Below are 12 crystals of three elements with their transverse speed of sound, formation energy and bulk modulus. All values were calculated with PBE in the unnamed plane-wave code.

| crystal | transverse speed of sound (km/s) | formation energy (eV/atom) | bulk modulus (GPa) |
|---|---|---|---|
| HfSiO4 (F-43m) | 2.6 | -3.03 | 106.43 |
| ScAlO3 (R3c) | 5.0 | -3.21 | 178.79 |
| TiPtSi (half-Heusler) | 2.8 | -0.95 | 165.11 |
| Li6BiAs (P4/mmm) | 2.5 | -0.60 | 32.78 |
| In6AsP5 (C222) | 2.5 | -0.24 | 57.54 |
| Mg2SnO4 (spinel) | 3.8 | -2.22 | 139.91 |
| Si2GeO6 (C2) | 3.4 | -2.37 | 36.98 |
| ZnCdP4 (F222) | 2.8 | -0.16 | 51.18 |
| Zr3NbO8 (I4/mmm) | 4.0 | -3.06 | 241.67 |
| LuGaO3 (R3c) | 2.8 | -2.60 | 136.33 |
| ZnHg2Te3 (Imm2) | 1.5 | -0.26 | 36.73 |
| ZrVSi2 (Pmmm) | 3.1 | -0.34 | 132.07 |

- Zr3NbO8 has the highest bulk modulus in the table, at 241.67 GPa, and Li6BiAs the lowest, at 32.78 GPa.
- On the whole, crystals with a higher bulk modulus also have a higher transverse speed of sound, though not without exceptions.
- The trend breaks down for HfSiO4 and Si2GeO6. Although HfSiO4 has the higher bulk modulus of the two (106.43 GPa and 36.98 GPa), its transverse speed of sound is lower than that of Si2GeO6 (2.6 km/s and 3.4 km/s).